In the following table, 9 crystals that contain sodium are compared by their volume per atom and formation energy. These values come from calculations with MACE-MPA-0 in MACE. The column with the mean atomic mass follows from the formula alone and is not a calculated result.

```
crystal                 volume per atom (Å³)  formation energy (eV/atom)  mean atomic mass (u)
NaAg4Br5 (C2/m)                        25.57                     -0.7019                  85.4
KNaTaNbO6 (Pmm2)                       13.14                     -2.6936                  43.2
NaBiS2 (Fdd2)                          24.54                     -0.7421                  74.0
Na2Si2O5 (I4_1/a)                      15.10                     -2.6086                  20.2
Na3Au3Sb2 (R-3m)                       25.86                     -0.3722                 112.9
NaLiIn2O2 (P4/mmm)                     15.39                     -1.1121                  48.6
NaSr2ClO6 (Fm-3m)                      12.16                     -1.2052                  33.0
NaAlH4 (P4_2/nmc)                      13.00                     -0.1388                   9.0
NaLiLa2Ti4O12 (I4/mmm)                 11.91                     -3.1772                  34.6
```

On the whole, the volume per atom tends to be larger where the mean atomic mass is higher. NaLiLa2Ti4O12 departs from this tendency: its mean atomic mass is higher than that of Na2Si2O5 (34.6 u against 20.2 u), yet its volume per atom is smaller (11.91 Å³ against 15.10 Å³).